A table of mean nearest-neighbour distance and effective electron mass for crystals of space group I-42d

Using LDA in CP2K, we calculated the mean nearest-neighbour distance and effective electron mass of 7 crystals of space group I-42d, and the results are listed below.

```
crystal  mean nearest-neighbour distance (Å)  electron mass (mₑ)
Zn2TeSe                                 2.48                0.08
AlAgSe2                                 2.44                0.12
CdSiAs2                                 2.42                0.05
ZnSiAs2                                 2.37                0.34
MgGeN2                                  1.90                0.25
GeSn2N4                                 1.88                0.15
InBN2                                   1.74                0.37
```

At the top end of the effective electron mass range sits InBN2 with 0.37 mₑ, and at the bottom end sits CdSiAs2 with 0.05 mₑ. Crystals with a larger effective electron mass tend to have a smaller mean nearest-neighbour distance, though there are exceptions. Exceptions exist. Take ZnSiAs2: its effective electron mass, 0.34 mₑ, is larger than that of GeSn2N4, 0.15 mₑ. Yet its mean nearest-neighbour distance, 2.37 Å, is larger than that of GeSn2N4, 1.88 Å.